**Distance to the site's neighbours, maximum atomic spin moment, maximum gap near the Fermi level and change in volume per atom across point defects in crystals that contain oxygen**

Take 13 point defects in crystals that contain oxygen. Their distance to the site's neighbours, maximum atomic spin moment, maximum gap near the Fermi level and change in volume per atom, as listed below, were obtained from PBEsol calculations in VASP 6.6.1.

```
crystal,crystal structure,defect,mean distance to neighbours (Å),max. spin moment of an atom (μB),max. gap near the Fermi level (eV),change in volume (%)
GaBO3,R-3c,"Cd-doped, cell of 40 atoms",2.2054,0.074,3.850,3.86
TiZnO3,R3c,"Bi-doped, cell of 40 atoms",2.1456,0.156,1.472,3.37
SnSiO4,P2_1,"Bi-doped, cell of 24 atoms",2.2033,0.173,1.839,3.31
MgCrO4,Cmcm,25% Nb,1.8383,0.180,2.243,3.16
Ga2O3,C2/m,8.33% Hg,2.1295,0.181,1.500,3.29
CsAgO,I4/mmm,8.33% Pb,2.2001,0.195,1.110,1.86
KAlGeO4,P31c,"Bi-doped, cell of 42 atoms",2.0775,0.208,2.386,2.16
HfTi3O8,P2,"Nb-doped, cell of 24 atoms",2.0088,0.247,2.868,1.75
W3MoO12,P4,4.17% N,1.8077,0.402,0.214,0.66
LaScTa2O8,Cm,"N-doped, cell of 24 atoms",2.0349,0.463,2.601,-0.30
K3NaCr2O8,P-3m1,4.17% Br,2.2748,0.793,2.627,3.94
FePO4,P2_1/c,"Co-doped, cell of 24 atoms",1.9346,3.997,0.295,0.01
Mg2Zn3O5,R3m,11.1% Mn,2.0153,4.265,0.595,0.54
```

K3NaCr2O8 with 4.17% Br has the largest change in volume per atom here, 3.94 %. N-doped LaScTa2O8 has the smallest, −0.30 %. Put the change in volume per atom next to the distance to the site's neighbours. Where the change in volume per atom is larger, the distance to the site's neighbours is mostly larger as well. MgCrO4 with 25% Nb and N-doped LaScTa2O8 break the pattern. The change in volume per atom of MgCrO4 with 25% Nb is larger: 3.16 % against −0.30 %. But its distance to the site's neighbours is smaller: 1.8383 Å against 2.0349 Å. Here is another exception. Ga2O3 with 8.33% Hg has the larger change in volume per atom, 3.29 % against 1.86 % for CsAgO with 8.33% Pb. Still, its distance to the site's neighbours is smaller: 2.1295 Å against 2.2001 Å.